**Results for density of states near the Fermi level and formation energy of crystals of space group Pmm2**

Calculated values of the density of states near the Fermi level and formation energy are reported here for 18 crystals of space group Pmm2. All calculations were carried out in VASP at the PBE level.

```
crystal       DOS within 0.2 eV of the Fermi level (states/eV per atom)  formation energy (eV/atom)
NiAg3                                                             0.619                      0.1815
ZrCu6W                                                            0.382                      0.1148
HfCrN2                                                            0.244                     -0.8785
SnC7                                                              0.062                      1.0509
AlAg6Sb                                                           0.282                     -0.0073
LiZrNbCu                                                          0.826                      0.1911
Cu3Ag3Bi2                                                         0.386                      0.1490
TiNbW2C4                                                          0.678                     -0.1573
NiCuSnBi                                                          0.524                     -0.0380
GaCu6Bi                                                           0.302                      0.0625
Al2In2SbAs2N                                                      0.084                     -0.1362
Al2Cd3Pd3                                                         0.337                     -0.3145
ZrTi3Si4                                                          0.475                     -0.5145
AlAg6Sn                                                           0.287                     -0.0336
Pt3Ru5                                                            1.200                      0.0546
FeNi6Pt                                                           1.316                     -0.0560
CuAg2Sn                                                           0.276                      0.0391
CuAu5Sn2                                                          0.295                     -0.0539
```

Across these crystals, the density of states near the Fermi level gives no clear indication of the formation energy. The highest density of states near the Fermi level in the table is found for FeNi6Pt (1.316 states/eV per atom), the lowest for SnC7 (0.062 states/eV per atom). A mean density of states near the Fermi level of 0.820 states/eV per atom is found for the 3 crystals that contain nickel, compared with 0.408 states/eV per atom for the rest.